Films with (100) faces that contain antimony: surface energy, electron affinity and ionisation energy

For 10 films with (100) faces that contain antimony, the surface energy, electron affinity and ionisation energy were calculated with PBE using VASP, and the results are given below.

| crystal | crystal structure | film | surface energy (J/m²) | electron affinity (eV) | ionisation energy (eV) |
|---|---|---|---|---|---|
| PbSbBrO2(100) | I4mm | 5.9 Å | 0.391 | 4.1 | 5.2 |
| LaSbTe(100) | P4/nmm | 4.4 Å | 0.459 | 4.7 | 4.9 |
| Al2SbAs(100) | P-4m2 | 14.8 Å | 0.589 | 4.3 | 4.9 |
| AlIn2Sb3(100) | I-4m2 | 4.6 Å | 0.341 | 3.8 | 4.8 |
| InB2Sb3(100) | Imm2 | 3.9 Å | 0.441 | 3.8 | 4.8 |
| In3SbP2(100) | I-4m2 | 8.8 Å | 0.432 | 4.1 | 4.7 |
| CdSb2(100) | Pna2_1 | 22.7 Å | 0.194 | 3.7 | 4.4 |
| NaZnSb(100) | P4/nmm | 6.7 Å | 0.364 | 3.5 | 3.6 |
| MgAgSb(100) | P4/nmm | 4.5 Å | 0.359 | 3.5 | 3.5 |
| Li2AgSb(100) | Cmcm | 12.1 Å | 0.381 | 2.9 | 3.3 |

LaSbTe(100) has the largest electron affinity in the table, 4.7 eV, and Li2AgSb(100) has the smallest, 2.9 eV. Crystals with a higher ionisation energy mostly have a larger electron affinity as well. The tendency does not hold for PbSbBrO2(100) and LaSbTe(100). Although the ionisation energy of PbSbBrO2(100) is higher (5.2 eV against 4.9 eV), its electron affinity is smaller (4.1 eV against 4.7 eV).